Crystals that contain germanium and their formation energies

For this table we took 9 crystals that contain germanium and ran PBE calculations in VASP to get their formation energies. We did not compute the mean atomic mass. We just read it off the chemical formula.

```
crystal             formation energy (eV/atom)  mean atomic mass (u)
Ti2Ta2Si3Ge (Pmm2)                      −0.367                  76.8
GeSn5N8 (R-3m)                           0.228                  55.6
CaIn3FeGe (Cmcm)                        −0.061                  85.5
Ge3Sn2 (C2/m)                            0.034                  91.1
Ge3C2 (Cm)                               0.771                  48.4
VSiGe (F222)                            −0.258                  50.6
NbGe2 (Cmcm)                            −0.182                  79.4
La3Ni2Ge3 (Cmcm)                        −0.725                  94.0
MoGeO4 (Cmmm)                           −1.692                  38.8
```

We looked for a link between formation energy and mean atomic mass and, for these crystals, did not find a clear one.